Table: band gap and effective electron mass for crystals of space group P-6m2

For 7 crystals of space group P-6m2 we calculated the band gap and effective electron mass with r2SCAN in GPAW, and the results are in the table below. The crystal structures had been relaxed with PBE before these calculations. The mean atomic mass is not a calculated result. It follows directly from the formula.

| crystal | band gap (eV) | mean atomic mass (u) | electron mass (mₑ) |
|---|---|---|---|
| CsRbMg2Cl6 | 5.78 | 47.97 | 0.397 |
| Be2InN2Cl | 1.18 | 32.72 | 0.292 |
| Be2AlN2Cl | 1.46 | 18.08 | 0.561 |
| GaInBi2O6 | 1.61 | 69.85 | 0.415 |
| YBe2N2Cl | 1.47 | 28.40 | 1.107 |
| ScBe2N2Cl | 0.60 | 21.07 | 1.208 |
| Lu2GaInO6 | 2.37 | 63.05 | 0.350 |

There is a rough trend that the band gap is larger where the mean atomic mass is higher. GaInBi2O6 and CsRbMg2Cl6 do not follow this. The mean atomic mass of GaInBi2O6 is higher (69.85 u versus 47.97 u), but its band gap of 1.61 eV is smaller than the 5.78 eV of CsRbMg2Cl6. The band gap ranges from 0.60 eV for ScBe2N2Cl up to 5.78 eV for CsRbMg2Cl6.